# Crystals of space group Fm-3m that contain chlorine, calculated lattice parameter a and band gap

Each row gives the lattice parameter a and band gap of one of 13 crystals of space group Fm-3m that contain chlorine, as calculated with PBE in VASP 6.6.1.

```
crystal       a (Å)  band gap (eV)
Cs2KScCl6   11.0685          4.032
Cs2YAgCl6   10.8402          3.702
K2LuAgCl6   10.5840          3.424
Cs2ScAgCl6  10.5913          3.291
Cs2TeCl6    10.8256          2.766
Li6HgCl8    10.4947          2.489
Cs2GeCl6    10.5820          2.210
Na2YAuCl6   10.6369          1.850
Rb2PdCl6    10.1805          1.294
K2CuBiCl6   10.4627          0.931
Cs2AlCuCl6  10.0971          0.638
Li6CoCl8    10.2818          0.000
Li6CuCl8    10.2735          0.000
```

As a rule, a larger lattice parameter a goes with a larger band gap, though not in every case. Cs2TeCl6 and K2LuAgCl6 do not fit. The lattice parameter a is larger for Cs2TeCl6 (10.8256 Å against 10.5840 Å), while the band gap of Cs2TeCl6 is smaller (2.766 eV against 3.424 eV).